## Computed net spin moments per atom of crystals that contain sulfur

Below are 13 crystals that contain sulfur. Their net spin moments per atom come from calculations with r2SCAN, run in the unnamed plane-wave code. The crystal structures were relaxed beforehand with PBEsol, a different method from the one used for these values. The mean atomic mass is not a calculated result. It follows directly from the formula of each crystal.

```
crystal	structure	net moment per atom (μB)	mean atomic mass (u)
Mn2ZnS3	C2/c	1.649	45.2
Nb3CrS6	P6_322	0.302	52.3
In2FeS4	spinel	0.571	59.1
ZnCoPb2S4	P4/mmm	0.251	83.4
Rb2VCS	P-6m2	0.313	53.2
Mn2CrS3	C2/m	0.167	43.0
Fe4TeSO12	Cmmm	0.768	31.9
FeSO4	Cmcm	0.667	25.3
FeCu2SnS4	Fmm2	0.000	53.7
Ba2CrHgS4	P4/mmm	0.000	81.9
LiCrSO	P3m1	0.750	26.7
Mn2ZnS3	C2/m	1.658	45.2
CrHgPb2S4	P4/mmm	0.000	99.4
```

The net spin moment per atom and the mean atomic mass tend to move in opposite directions. A crystal with a larger net spin moment per atom usually has a lower mean atomic mass. Not every pair fits. Compare In2FeS4 (net spin moment per atom 0.571 μB, mean atomic mass 59.1 u) with Mn2CrS3 (net spin moment per atom 0.167 μB, mean atomic mass 43.0 u). The net spin moment per atom is larger for In2FeS4, and yet the mean atomic mass is higher. Likewise, compare Mn2ZnS3 (C2/m) with FeSO4. The net spin moment per atom is larger for Mn2ZnS3 (C2/m), at 1.658 μB rather than 0.667 μB. The mean atomic mass does not follow this order. It is higher for Mn2ZnS3 (C2/m), 45.2 u against 25.3 u. The 3 crystals that contain zinc have a mean net spin moment per atom of 1.186 μB. For the rest, the mean is 0.354 μB.